For this exercise I calculated the volume per atom, net spin moment per atom, transverse speed of sound and degree of spin polarisation near the Fermi level of 13 crystals that contain cobalt with PBEsol, running GPAW 26.7.0, and collected the results in the table below.

\begin{tabular}{lrrrrr}
\hline
crystal & structure & volume per atom (Å³) & net moment per atom (μB) & transverse speed of sound (km/s) & degree of spin polarisation (\%) \\
\hline
CoSn & CsCl type & 14.9 & 0.3 & 1.3 & 62.17 \\
SrCo2 & cubic Laves & 16.5 & 0.8 & 1.6 & 70.01 \\
CoPd3 & Cu3Au type & 13.8 & 0.8 & 2.6 & 64.74 \\
HfCo3 & Cu3Au type & 12.5 & 0.7 & 2.7 & 69.89 \\
KCoF3 & cubic perovskite & 13.1 & 0.6 & 2.8 & 99.91 \\
ZrCo3 & Cu3Au type & 12.6 & 0.7 & 3.0 & 69.97 \\
ZrGaCo2 & Heusler & 13.4 & 0.2 & 3.0 & 66.28 \\
Fe2CoGe & F-43m & 11.3 & 1.3 & 3.1 & 27.30 \\
AlCoCu & Pmmm & 14.2 & 0.4 & 3.4 & 61.85 \\
CoNi3 & Cu3Au type & 10.4 & 0.9 & 3.5 & 79.70 \\
Al3Co2Ir & P4/mmm & 12.1 & 0.0 & 3.7 & 19.87 \\
Co3Mo & Cu3Au type & 11.2 & 0.1 & 4.0 & 2.42 \\
MgCo3C & Pm-3m & 10.5 & 0.2 & 4.3 & 52.38 \\
\hline
\end{tabular}

Of all entries, MgCo3C has the highest transverse speed of sound, at 4.3 km/s, and CoSn the lowest, at 1.3 km/s. As a rule, where the transverse speed of sound is higher, the volume per atom is smaller. Among the exceptions I count AlCoCu and HfCo3. Here the crystal with the higher transverse speed of sound, AlCoCu (3.4 km/s against 2.7 km/s), has the larger volume per atom (14.2 Å³ against 12.5 Å³).